Crystals of space group Pm that contain germanium compared by density, maximum zone-centre phonon frequency without LO shift and minimum optical phonon frequency

This table gives calculated density, maximum zone-centre phonon frequency without LO shift and minimum optical phonon frequency of 9 crystals of space group Pm that contain germanium. The calculations were done with SevenNet-l3i5 in SevenNet.

```
crystal,density (g/cm³),"max. phonon at Γ, no LO shift (cm⁻¹)",min. optical phonon at Γ (cm⁻¹)
CoPt3Ge4,12.185,244.1,43.2
Ni7PdSiGe7,7.923,331.2,61.0
NiIr3Si3Ge,11.503,391.9,71.1
PdRu3Si3Ge,8.216,396.1,82.2
Ni3PtSiGe3,9.114,315.4,85.8
Si3Ge,3.075,444.3,86.4
CdGeH2O4,5.551,2739.0,101.3
Ni3PdSi3Ge,6.886,366.4,106.5
Co2Ni2SiGe3,7.662,371.8,112.3
```

Crystals with higher densities mostly have lower minimum optical phonon frequencies. Co2Ni2SiGe3 and Si3Ge go against this. Co2Ni2SiGe3 has the higher density (7.662 g/cm³ against 3.075 g/cm³), yet its minimum optical phonon frequency, 112.3 cm⁻¹, is higher than that of Si3Ge, 86.4 cm⁻¹. CoPt3Ge4 has the highest density in the table (12.185 g/cm³), and Si3Ge has the lowest density (3.075 g/cm³).